**Table of volume per atom, maximum zone-centre phonon frequency without LO shift and band gap for a set of crystals that contain potassium**

We ran LDA calculations in CP2K 2026.2 for 10 crystals that contain potassium. The table gives the resulting volume per atom, maximum zone-centre phonon frequency without LO shift and band gap for each of them. With LDA, calculated band gaps tend to come out smaller than measured values. LDA usually gives volumes slightly smaller than measured, so densities come out slightly too high.

| crystal | volume per atom (Å³) | max. phonon at Γ, no LO shift (cm⁻¹) | band gap (eV) |
|---|---|---|---|
| KZn9Co2 (P6/mmm) | 16.21 | 346.42 | 0.0 |
| CsKCa2P2 (Pmmm) | 33.64 | 268.23 | 0.0 |
| KTiPCl (R3m) | 20.78 | 321.20 | 0.0 |
| KScTe2 (R-3m) | 30.15 | 245.88 | 0.6 |
| K3Sb (Fm-3m) | 34.59 | 122.28 | 1.0 |
| CsKTe (half-Heusler) | 49.36 | 90.49 | 1.8 |
| CsKS (half-Heusler) | 36.76 | 162.74 | 2.0 |
| KLaS2 (R-3m) | 27.32 | 246.49 | 2.2 |
| KTlBr2 (P-3m1) | 33.47 | 140.65 | 2.9 |
| KScO2 (R-3m) | 12.92 | 539.66 | 3.5 |

The volume per atom spans from 12.92 Å³ for KScO2 up to 49.36 Å³ for CsKTe. Sorting the table by volume per atom shows that the maximum zone-centre phonon frequency without LO shift mostly goes the other way, so a larger volume per atom tends to go with a lower maximum zone-centre phonon frequency without LO shift. Compare CsKCa2P2 with KScTe2: the volume per atom is larger for CsKCa2P2 (33.64 Å³ against 30.15 Å³), while the maximum zone-centre phonon frequency without LO shift is higher (268.23 cm⁻¹ against 245.88 cm⁻¹).